This page collects 6 crystals that contain tellurium together with their minimum direct gaps, which we calculated with PBEsol0 using the unnamed code. The crystal structures used here had been relaxed beforehand with PBEsol. While the other values are calculated, the mean atomic mass is read off from the composition given by the formula. It should be kept in mind that some of these crystals exist only on paper, and calculations like these cannot show whether they can be made.

```
crystal           mean atomic mass (u)  minimum direct gap (eV)
Zn3CdTe4 (P-4m2)                   102                     2.67
CdHg4Te4Se (R3m)                   150                     0.48
Mg3CdTe4 (P-4m2)                    87                     3.37
BeHg4Te4Se (R3m)                   140                     0.63
ZnHg4Te4Se (R3m)                   146                     0.52
MgHg4Te4Se (R3m)                   142                     0.58
```

Of all the crystals in the table, Mg3CdTe4 has the largest minimum direct gap at 3.37 eV, while CdHg4Te4Se has the smallest at 0.48 eV. Ranking the crystals by mean atomic mass gives the reverse of the ranking by minimum direct gap, all the way through.